## A table of defect formation energy, maximum shift of a host atom, outward shift of the neighbours and maximum gap near the Fermi level for point defects in crystals that contain germanium

The following table gives calculated values for the defect formation energy, maximum shift of a host atom, outward shift of the neighbours and maximum gap near the Fermi level of 10 point defects in crystals that contain germanium. The calculations were carried out in the unnamed plane-wave code with PBEsol.

```
crystal        crystal structure                                                    defect  defect formation energy (eV)  max. shift of a host atom (Å)  mean outward shift of neighbours (Å)  max. gap near the Fermi level (eV)
K2Ge2Pb2O7                   P-3                 O vacancy (2-fold site), cell of 25 atoms                           3.4                            0.5                                  -0.5                                 2.8
Ge3Sn3Te5S                    P1       Ge vacancy (next to 2 S and 4 Te), cell of 23 atoms                           0.3                            0.4                                   0.1                                 0.2
GeSnBi4Te4Se4                  –  Sn-on-Bi antisite (site 2 of 4), sheet, cell of 28 atoms                          -0.1                            0.2                                   0.0                                 0.2
GeSn3O8                     C2/m                 O vacancy (site 1 of 3), cell of 35 atoms                           4.1                            0.4                                   0.0                                 1.1
GeBi2O5                   Cmc2_1                 O vacancy (1-fold site), cell of 31 atoms                           2.9                            0.2                                  -0.2                                 2.3
Ge3N4                       P31c                 N vacancy (site 2 of 4), cell of 27 atoms                           2.6                            0.1                                  -0.1                                 1.5
ZrSi3Ge2N8                    Pm                 N vacancy (site 1 of 8), cell of 41 atoms                           3.5                            0.2                                  -0.1                                 0.9
Ge3Sn3N8                      C2                 N vacancy (site 2 of 4), cell of 27 atoms                           1.3                            0.3                                  -0.1                                 0.6
Si3Ge3N8                     P-6                              Ge vacancy, cell of 41 atoms                           9.4                            0.2                                   0.0                                 2.5
SiGeO4                    C222_1                       Ge-on-Si antisite, cell of 24 atoms                           3.6                            0.1                                   0.1                                 4.0
```

- The table suggests a connection between maximum gap near the Fermi level and defect formation energy. Crystals with a larger maximum gap near the Fermi level usually show a higher defect formation energy as well.
- The tendency does not hold for every pair. Compare the O vacancy in K2Ge2Pb2O7 and the O vacancy in GeSn3O8: the O vacancy in K2Ge2Pb2O7 has the larger maximum gap near the Fermi level (2.8 eV against 1.1 eV), while its defect formation energy is lower (3.4 eV against 4.1 eV).
- Among these crystals, the defect formation energy is highest for the Ge vacancy in Si3Ge3N8 and lowest for the Sn-on-Bi antisite in GeSnBi4Te4Se4, with values of 9.4 eV and -0.1 eV respectively.

We treat only neutral defects, and we compute their energies for atoms exchanged with the pure elements.